Below, 7 films that contain cadmium are compared by their electron affinity, ionisation energy and minimum direct gap. Every entry is a calculated result, obtained with PBEsol in GPAW. Each crystal structure had first been relaxed using PBE.

```
crystal          crystal structure    film  electron affinity (eV)  ionisation energy (eV)  minimum direct gap (eV)
BaCd2Sb2(10-11)              P-3m1  11.2 Å                   3.448                   3.890                      0.8
LiCdAs(110)           half-Heusler   4.5 Å                   3.308                   4.351                      1.0
ZnCdO2(11-20)                 P3m1   5.2 Å                   4.788                   5.897                      1.1
ZnCdSe2(11-20)                P3m1   8.4 Å                   4.222                   5.875                      1.7
Zn2Cd3S5(010)                   Cm   8.1 Å                   4.264                   6.106                      1.8
ZnCdSeS(11-20)                P3m1   6.1 Å                   4.034                   5.975                      1.9
CdF2(111)                 fluorite  15.9 Å                   5.386                   8.217                      3.2
```

The minimum direct gap ranges from 0.8 eV for BaCd2Sb2(10-11) to 3.2 eV for CdF2(111). Crystals with a higher ionisation energy tend to have a larger minimum direct gap as well. The tendency does not hold for ZnCdO2(11-20) and ZnCdSe2(11-20). Of the two, ZnCdO2(11-20) has the higher ionisation energy, at 5.897 eV compared with 5.875 eV. Its minimum direct gap, however, is smaller: 1.1 eV compared with 1.7 eV.